**Numerical experiment: Fermi velocity and density of states near the Fermi level of crystals that contain indium**

r2SCAN calculations in GPAW 26.7.0 supplied the Fermi velocity and density of states near the Fermi level of the 14 crystals that contain indium in the following table. No relaxation was performed at this stage. The structures had already been relaxed with PBEsol.

```
crystal  structure  mean Fermi velocity (×10⁵ m/s)  DOS within 0.2 eV of the Fermi level (states/eV per atom)
LiIn     CsCl type                            13.2                                                       0.27
MgIn          R-3m                            12.5                                                       0.36
In2CuSn         Pm                             9.6                                                       0.33
InCu          P3m1                             9.3                                                       0.35
GaInSbN       Pmm2                             8.0                                                       0.26
HfInCu2    Heusler                             8.0                                                       0.29
LuInCu2    Heusler                             7.6                                                       0.30
ZrInCu2    Heusler                             7.4                                                       0.31
HfInPd2    Heusler                             4.9                                                       0.54
TiInCu2    Heusler                             4.8                                                       0.45
MnInNi2    Heusler                             4.6                                                       0.69
HfIn     CsCl type                             4.2                                                       1.08
InAgSe2       R-3m                             4.1                                                       0.21
InAuSe2       P3m1                             3.5                                                       0.16
```

Ordering the crystals by Fermi velocity does not bring the density of states near the Fermi level into any recognisable order. Down the group the Fermi velocity rises at each step: TiInCu2 4.8 ×10⁵ m/s, ZrInCu2 7.4 ×10⁵ m/s, HfInCu2 8.0 ×10⁵ m/s. LiIn shows the highest Fermi velocity in the table (13.2 ×10⁵ m/s), InAuSe2 the lowest (3.5 ×10⁵ m/s).